## Films that contain arsenic: surface energy, band gap, ionisation energy and electron affinity

The table holds 12 films that contain arsenic. It lists their surface energy, band gap, ionisation energy and electron affinity. The unnamed code was used to compute these with r2SCAN.

| crystal | crystal structure | film | surface energy (J/m²) | band gap (eV) | ionisation energy (eV) | electron affinity (eV) |
|---|---|---|---|---|---|---|
| CoAs2O6(10-11) | P-31m | 6.1 Å | 1.04 | 1.53 | 6.772 | 5.24 |
| PtSbAs(001) | P2_13 | 6.2 Å | 0.89 | 0.40 | 5.010 | 4.61 |
| Ba2MgAs2(100) | Cmc2_1 | 6.8 Å | 0.87 | 0.30 | 3.205 | 2.91 |
| Ga2AsP(11-20) | R3m | 7.8 Å | 0.78 | 1.40 | 5.403 | 4.00 |
| Al6SbAs3P2(010) | Cm | 12.1 Å | 0.78 | 1.76 | 5.484 | 3.73 |
| MgBe2As2(11-20) | P-3m1 | 11.3 Å | 0.77 | 1.17 | 4.753 | 3.58 |
| In5AsP3N(010) | Imm2 | 6.1 Å | 0.77 | 0.27 | 4.929 | 4.66 |
| Ga2In3As3P2(11-20) | R3m | 8.2 Å | 0.59 | 1.47 | 5.297 | 3.83 |
| CdGeAs2(110) | I-42d | 16.8 Å | 0.59 | 0.80 | 5.189 | 4.38 |
| GaInAs2(11-20) | R3m | 8.3 Å | 0.57 | 1.37 | 5.195 | 3.83 |
| Al3InBAs5(11-20) | R3m | 3.9 Å | 0.46 | 1.81 | 5.533 | 3.73 |
| BiAsSe(110) | Pnma | 5.2 Å | 0.27 | 1.21 | 4.433 | 3.23 |

The ionisation energy ranges from 3.205 eV to 6.772 eV. The low end is Ba2MgAs2(100). The high end is CoAs2O6(10-11). The band gap mostly grows with the ionisation energy. A few crystals may break this pattern. An exception: PtSbAs(001) has an ionisation energy of 5.010 eV, above the 4.433 eV of BiAsSe(110). Its band gap, 0.40 eV, is smaller than the 1.21 eV of BiAsSe(110).